Computed volume per atom and density for crystals of three elements

For 16 crystals of three elements, we calculated the volume per atom and density with PBE, using VASP 6.6.1. The results are collected in the table below. The mean atomic mass needs no calculation, since it follows from the chemical formula alone.

```
crystal            volume per atom (Å³)  mean atomic mass (u)  density (g/cm³)
ZnBe2O3 (P-62m)                   14.60                    22             2.49
ScAl3N3 (P-6m2)                   14.66                    24             2.72
Ga2PN (P6/mmm)                    17.47                    46             4.38
ScNb2O3 (P6/mmm)                  12.50                    46             6.17
Ti2SeS (R-3m)                     16.66                    52             5.15
Ga2SeS3 (P3m1)                    21.74                    52             4.00
Sb2P3H (P4/mmm)                   26.36                    56             3.54
Sc6WS (Pm-3m)                     22.04                    61             4.57
Zn3Se2S (Cm)                      22.47                    64             4.76
ReBiH4 (F-43m)                    10.24                    67            10.79
Ag2PdS2 (Pnnm)                    21.01                    77             6.11
SiGe3Sn2 (P-3m1)                  21.70                    81             6.17
SrMo2Ge2 (P4/mmm)                 29.39                    85             4.80
La2TaO2 (P-3m1)                   21.65                    98             7.53
BeCd3Te4 (Cm)                     32.55                   107             5.46
PdPt3Se8 (P2/m)                   25.45                   110             7.20
```

The highest density in the table belongs to ReBiH4 (10.79 g/cm³), and the lowest to ZnBe2O3 (2.49 g/cm³). As a rule, though not without exceptions, the crystals with the higher mean atomic masses also show the higher densities. An example that departs from the trend is Zn3Se2S. Its mean atomic mass of 64 u lies above the 46 u of ScNb2O3, yet its density is lower: 4.76 g/cm³ against 6.17 g/cm³. The density of Zn3Se2S is below that of ScNb2O3 even though the atoms of Zn3Se2S are heavier on average. This is explained by the volume per atom of 22.47 Å³ for Zn3Se2S, compared with 12.50 Å³ for ScNb2O3, since the density is the mean atomic mass over the volume per atom. It is known that PBE usually gives slightly too large volumes and, as a result, slightly too low densities.